What follows is a table of 11 crystals that contain arsenic with their mean nearest-neighbour distance, formation energy and density, each value calculated with vdW-DF-cx in SIESTA. These calculations do not settle whether each of these crystals can be made, and some of them exist only on paper.

| crystal | structure | mean nearest-neighbour distance (Å) | formation energy (eV/atom) | density (g/cm³) |
|---|---|---|---|---|
| Y2AsPS8 | I-4m2 | 2.27 | -0.9962 | 3.113 |
| Mg4ZnCdAs4 | Pm | 2.66 | -0.4715 | 4.503 |
| Al2In4Sb2AsP3 | Cm | 2.54 | -0.2105 | 4.658 |
| Ga2SbAs | P-4m2 | 2.55 | -0.1967 | 5.274 |
| Ga2In2Sb3As | Cm | 2.63 | -0.1234 | 5.433 |
| GaInSbAs | Cm | 2.59 | -0.1195 | 5.408 |
| In6Sb3As2P | Cm | 2.69 | -0.1021 | 5.388 |
| AlIn4Sb4As | R3m | 2.74 | -0.0940 | 5.263 |
| GaInAs2 | R-3m | 2.74 | -0.0642 | 6.480 |
| PdAs2 | I4/mmm | 2.72 | -0.0580 | 8.005 |
| In4B2Sb2AsP3 | Cm | 2.39 | 0.0635 | 5.676 |

No crystal in the table has a formation energy above that of In4B2Sb2AsP3, which is 0.0635 eV/atom, or below that of Y2AsPS8, which is -0.9962 eV/atom. The density and the formation energy broadly go together here, so that a higher density usually comes with a higher formation energy.

An example that does not follow the pattern is Ga2In2Sb3As, whose density of 5.433 g/cm³ exceeds the 5.263 g/cm³ of AlIn4Sb4As, while the formation energy of Ga2In2Sb3As (-0.1234 eV/atom) is lower than that of AlIn4Sb4As (-0.0940 eV/atom). Averaged over the 7 crystals that contain indium, the formation energy is -0.0929 eV/atom, compared with -0.4306 eV/atom for the rest.